# Calculated formation energy, density and mean nearest-neighbour distance of crystals of space group C2/m that contain carbon

The table lists the formation energy, density and mean nearest-neighbour distance of 16 crystals of space group C2/m that contain carbon, calculated with PBEsol in VASP. The mean atomic mass is not a calculated result but follows directly from the formula.

```
crystal    formation energy (eV/atom)  density (g/cm³)  mean atomic mass (u)  mean nearest-neighbour distance (Å)
W6C5                             0.07             16.2                105.74                                 2.14
TiTa3C2                         −0.66             12.7                102.46                                 2.16
Ta5CrC6                         −0.51             13.4                 85.73                                 2.18
ZrHf2CN2                        −1.70             11.4                 81.37                                 2.25
Ta3AlC4                         −0.44             12.0                 77.23                                 2.18
ZrHfC2                          −0.98              9.8                 73.43                                 2.31
HfNb2CN2                        −1.29             10.2                 67.39                                 2.19
TaNb3C4                         −0.65              9.6                 63.46                                 2.22
SiSnC                            0.47              5.2                 52.94                                 1.90
Zr6CN5                          −1.82              7.3                 52.45                                 2.28
HfTi2CN2                        −1.64              8.4                 52.37                                 2.13
Zr6B5C                          −0.50              6.0                 51.12                                 2.37
Nb4C3N2                         −0.56              6.9                 48.41                                 2.13
Sr2CN2Cl2                       −1.65              3.3                 40.88                                 2.12
BaCO3                           −2.32              4.2                 39.47                                 1.57
SiC                              0.42              3.1                 20.05                                 1.77
```

Of the crystals listed, SiSnC has the highest formation energy (0.47 eV/atom) and BaCO3 the lowest (−2.32 eV/atom). Within this set, knowing the mean atomic mass of a crystal says little about its formation energy. Averaged over the 6 crystals that contain nitrogen, the formation energy is −1.44 eV/atom, compared with −0.51 eV/atom for the rest. The mean atomic mass hardly distinguishes SiSnC from Zr6CN5, at 52.94 u and 52.45 u. The formation energy, at 0.47 eV/atom and −1.82 eV/atom, does.